**Computed values of effective electron mass and minimum direct gap: crystals that contain chlorine**

Values of effective electron mass and minimum direct gap are given for 10 crystals that contain chlorine. All were calculated with r2SCAN+rVV10 in the unnamed plane-wave code.

```
crystal,electron mass (mₑ),minimum direct gap (eV)
Rb3W2Cl9 (P6_3/mmc),6.7,1.333
ScPbPCl2 (P-6m2),1.7,1.134
K2NiCl4 (P4/mmm),1.4,0.974
K2PdCl4 (P4/mmm),1.0,1.744
K2PtCl4 (P4/mmm),0.8,2.118
Th2BrN2Cl (P2_1/m),0.7,3.028
LiBiBr2Cl2 (Cmmm),0.6,3.286
Li5BrCl4 (I4/mmm),0.4,6.839
Cs2Pb2I3Cl3 (P-4m2),0.4,1.941
SnPbCl4 (P4/nmm),0.4,2.551
```

Across the table, the minimum direct gap ranges from 0.974 eV for K2NiCl4 to 6.839 eV for Li5BrCl4. Where the effective electron mass is larger, the minimum direct gap is mostly smaller. Against the trend, Th2BrN2Cl, although its effective electron mass (0.7 mₑ) is larger than that of Cs2Pb2I3Cl3 (0.4 mₑ), has a minimum direct gap of 3.028 eV, which is larger than the 1.941 eV of Cs2Pb2I3Cl3. The values K2NiCl4 0.974 eV, K2PdCl4 1.744 eV, K2PtCl4 2.118 eV show a rise in minimum direct gap with each step down the group.